Outward shift of the neighbours and maximum shift of a host atom of point defects in crystals that contain osmium

This table gives calculated outward shift of the neighbours and maximum shift of a host atom of 7 point defects in crystals that contain osmium. The calculations were done with SevenNet-0 in SevenNet.

| crystal | crystal structure | defect | mean outward shift of neighbours (Å) | max. shift of a host atom (Å) |
|---|---|---|---|---|
| RuOsAs4 | P2/m | As vacancy (next to 1 As, 2 Os and 1 Ru), cell of 23 atoms | 0.118 | 0.18 |
| OsMo3 | Pm-3n | Os vacancy, cell of 31 atoms | −0.004 | 0.01 |
| CsOs2O6 | Fd-3m | Cs vacancy, cell of 35 atoms | 0.064 | 0.21 |
| Nb3Os | Pm-3n | Os vacancy, cell of 31 atoms | −0.021 | 0.02 |
| Ti8Mn4Be3Os | Pm-3m | Ti-on-Mn antisite (site 2 of 2), cell of 32 atoms | 0.104 | 0.10 |
| ZrOs2 | P6_3/mmc | Zr-on-Os antisite (6-fold site), cell of 36 atoms | 0.070 | 0.10 |
| Os3Sn15O14 | Cm | Sn vacancy (site 5 of 11), cell of 31 atoms | 0.292 | 0.51 |

For most crystals, the larger the maximum shift of a host atom, the larger the outward shift of the neighbours. Compare the Cs vacancy in CsOs2O6 and the Ti-on-Mn antisite in Ti8Mn4Be3Os. With 0.21 Å, the maximum shift of a host atom of the Cs vacancy in CsOs2O6 is larger than the 0.10 Å of the Ti-on-Mn antisite in Ti8Mn4Be3Os, yet its outward shift of the neighbours, 0.064 Å, is smaller than 0.104 Å. The maximum shift of a host atom ranges from 0.01 Å for the Os vacancy in OsMo3 to 0.51 Å for the Sn vacancy in Os3Sn15O14.